Crystals that contain selenium and their band gap and density

We calculated band gap and density for 8 crystals that contain selenium with PBE, using SIESTA, and put the results in the table below.

| crystal | band gap (eV) | density (g/cm³) |
|---|---|---|
| Ti2SeS (P-6m2) | 0.0 | 5.26 |
| Sr4ScNbSe8 (C2/m) | 0.0 | 4.49 |
| CoSe2 (Pa-3) | 0.0 | 7.20 |
| WSe3 (ReO3 type) | 0.0 | 5.68 |
| Ni3Se2 (R32) | 0.0 | 7.09 |
| Pd2Te2SeS (Pm) | 0.0 | 7.26 |
| Cs4Ga3BSe12 (P1) | 1.5 | 4.12 |
| MgCdSeS (P3m1) | 1.7 | 3.84 |

Crystals with a higher density mostly have a smaller band gap. Of all the crystals listed, Pd2Te2SeS comes out with the highest density, 7.26 g/cm³, while MgCdSeS has the lowest, 3.84 g/cm³.